Each row of the table is one of 10 crystals of three elements, and the columns give the elastic constant C33, maximum zone-centre phonon frequency without LO shift and elastic constant C11. All values come from calculations with optB88-vdW, run in CP2K 2026.2.

```
crystal,C33 (GPa),"max. phonon at Γ, no LO shift (cm⁻¹)",C11 (GPa)
B2PN (R3m),591.38,961,423
TaVMo (P3m1),265.38,220,288
Pt2NCl (P-4m2),231.91,686,185
Pt2BrN (P-4m2),223.31,644,169
LiAgCl2 (R3m),47.90,358,28
Y2Ge2Te5 (P-3m1),47.11,187,71
HfTiS4 (P-3m1),45.59,351,147
B2PN (P-6m2),34.10,1331,425
Hf3Te5Se (R3),33.55,187,88
BiSbBr6 (R3),20.08,173,23
```

In most cases, a crystal whose maximum zone-centre phonon frequency without LO shift is higher also has an elastic constant C11 that is higher, although there are exceptions. Compare Pt2BrN with TaVMo. Although Pt2BrN has the higher maximum zone-centre phonon frequency without LO shift (644 cm⁻¹, against 220 cm⁻¹ for TaVMo), its elastic constant C11 of 169 GPa is lower than the 288 GPa of TaVMo. Among the crystals, 4 contain nitrogen. Their mean elastic constant C11 is 300 GPa, compared with 108 GPa for the others.